We ran PBEsol+D3(BJ) calculations in GPAW 26.7.0 on 8 crystals of two elements, and what you see in the table are the resulting band gaps. Just so it's clear, the relaxation of the structures was done earlier, with PBE+D3(BJ). Unlike the other values, the mean atomic mass doesn't come from a calculation. The formula fixes it.

| crystal | band gap (eV) | mean atomic mass (u) |
|---|---|---|
| AgF2 (Pbca) | 0.0 | 49 |
| Al2Se3 (P-3m1) | 0.3 | 58 |
| AlBr3 (C2/m) | 3.6 | 67 |
| Al2Te3 (P-3m1) | 0.0 | 87 |
| Bi2Se3 (Pnma) | 0.8 | 131 |
| MgTe (rock salt) | 0.4 | 76 |
| CdS (WC type) | 0.0 | 72 |
| SiTe2 (Ibam) | 0.0 | 94 |

For band gap and mean atomic mass, there's no clear pattern across the table. For the band gap, the 3 crystals that contain aluminium give a mean of 1.3 eV, and all the others a mean of 0.2 eV.